We calculate the ionisation energy, electron affinity, band gap and mean nearest-neighbour distance of 8 single layers with vdW-DF-cx, using SIESTA 5.4.2, and collect the results in the table below.

| crystal | ionisation energy (eV) | electron affinity (eV) | band gap (eV) | mean nearest-neighbour distance (Å) |
|---|---|---|---|---|
| CdBr2 | 7.013 | 3.45 | 3.57 | 2.7902 |
| ZrHf2S6 | 6.410 | 5.35 | 1.06 | 2.5429 |
| ZrTi2S6 | 6.008 | 5.75 | 0.26 | 2.4376 |
| BN | 6.007 | 1.46 | 4.55 | 1.4585 |
| MoS2 | 5.950 | 4.15 | 1.80 | 2.4111 |
| AlN | 5.534 | 2.46 | 3.08 | 1.8127 |
| GaAlN2 | 5.447 | 2.66 | 2.79 | 1.8233 |
| GaN | 5.363 | 3.03 | 2.33 | 1.8550 |

CdBr2 has the largest mean nearest-neighbour distance in the table (2.7902 Å), and BN has the smallest mean nearest-neighbour distance (1.4585 Å). The data show a broad trend in which the mean nearest-neighbour distance is larger where the electron affinity is larger. Compared with CdBr2, ZrTi2S6 has a larger electron affinity (5.75 eV against 3.45 eV) but a smaller mean nearest-neighbour distance (2.4376 Å against 2.7902 Å), contrary to the trend.